This table collects calculated values of minimum direct gaps for 7 crystals that contain silver. The calculations used PBE as implemented in Elk. The calculations start from structures relaxed with another method, PBEsol. The column of mean atomic masses is taken from the formulas rather than computed.

| crystal | minimum direct gap (eV) | mean atomic mass (u) |
|---|---|---|
| AgNbO3 (cubic perovskite) | 1.637 | 49.8 |
| TaAgO3 (cubic perovskite) | 2.288 | 67.4 |
| AgI (zinc blende) | 1.337 | 117.4 |
| KAgBr2 (P-3m1) | 2.376 | 76.7 |
| Cs2AgBiBr6 (Fm-3m) | 2.296 | 106.2 |
| LiAgTe (half-Heusler) | 0.800 | 80.8 |
| AgBr (zinc blende) | 1.037 | 93.9 |

Among these crystals, KAgBr2 reaches the largest minimum direct gap. The crystal with the smallest minimum direct gap is LiAgTe. No clear trend links the minimum direct gap to the mean atomic mass here.